Table of lattice parameter a, density of states near the Fermi level and density for crystals of space group P4/nmm that contain cobalt

The following table holds calculated lattice parameter a, density of states near the Fermi level and density for 6 crystals of space group P4/nmm that contain cobalt. We run all calculations with LDA in VASP 6.6.1.

<table>
<tr><th>crystal</th><th>a (Å)</th><th>DOS within 0.2 eV of the Fermi level (states/eV per atom)</th><th>density (g/cm³)</th></tr>
<tr><td>CoRuAs</td><td>3.5790</td><td>1.392</td><td>10.4</td></tr>
<tr><td>TiCo</td><td>3.0713</td><td>1.126</td><td>7.0</td></tr>
<tr><td>CrCoAs</td><td>3.5132</td><td>1.071</td><td>8.6</td></tr>
<tr><td>CdCoO2</td><td>3.1384</td><td>0.986</td><td>7.7</td></tr>
<tr><td>CoWAs</td><td>3.5959</td><td>0.959</td><td>13.5</td></tr>
<tr><td>ZrCoGe2</td><td>3.7515</td><td>0.547</td><td>8.0</td></tr>
</table>

For lattice parameter a, the values run between 3.0713 Å for TiCo and 3.7515 Å for ZrCoGe2. The table shows a tendency for density and lattice parameter a to rise together. The tendency does not hold for CoRuAs and ZrCoGe2. With 10.4 g/cm³ against 8.0 g/cm³, CoRuAs has the higher density, yet its lattice parameter a (3.5790 Å) is smaller than that of ZrCoGe2 (3.7515 Å).